Calculated defect formation energy, maximum shift of a host atom and outward shift of the neighbours of sulfur vacancies in crystals that contain sulfur

Calculated values of defect formation energy, maximum shift of a host atom and outward shift of the neighbours are given below for 9 sulfur vacancies in crystals that contain sulfur. All calculations used PBEsol and were run in the unnamed plane-wave code.

| crystal | crystal structure | defect | defect formation energy (eV) | max. shift of a host atom (Å) | mean outward shift of neighbours (Å) |
|---|---|---|---|---|---|
| Y2CS | R-3m | S vacancy, cell of 27 atoms | 4.401 | 0.0 | 0.045 |
| BaMo6S8 | R-3 | S vacancy (4-fold site), cell of 29 atoms | 3.652 | 0.1 | 0.040 |
| CsLaS2 | R-3m | S vacancy, +2% biaxial strain in the (0001) plane, cell of 27 atoms | 4.566 | 0.2 | 0.174 |
| ReW2MoS8 | – | S vacancy (next to 1 Mo, 1 Re and 1 W), sheet, cell of 35 atoms | 1.434 | 0.2 | −0.013 |
| Zn4SeS3 | P-43m | S vacancy, cell of 31 atoms | 3.834 | 0.3 | −0.317 |
| TiS2 | – | S vacancy, sheet, cell of 47 atoms | −0.527 | 0.4 | 0.379 |
| Zr2HfTaS8 | – | S vacancy (site 2 of 4), sheet, cell of 23 atoms | 2.894 | 0.4 | 0.363 |
| CuPtAsS2 | Cmc2_1 | S vacancy (next to 2 Cu and 2 Pt), cell of 29 atoms | 2.183 | 0.6 | 0.245 |
| TiS3 | – | S vacancy (3-fold site), sheet, cell of 31 atoms | 0.480 | 1.0 | −0.991 |

At the top of the range for maximum shift of a host atom is the S vacancy in TiS3, with 1.0 Å. At the bottom is the S vacancy in Y2CS, with 0.0 Å. A larger maximum shift of a host atom tends to go with a lower defect formation energy, although not in every case. Compare the S vacancy in Zr2HfTaS8 with the S vacancy in ReW2MoS8: maximum shift of a host atom 0.4 Å against 0.2 Å, defect formation energy 2.894 eV against 1.434 eV. Here the larger maximum shift of a host atom comes with a higher defect formation energy, contrary to the tendency.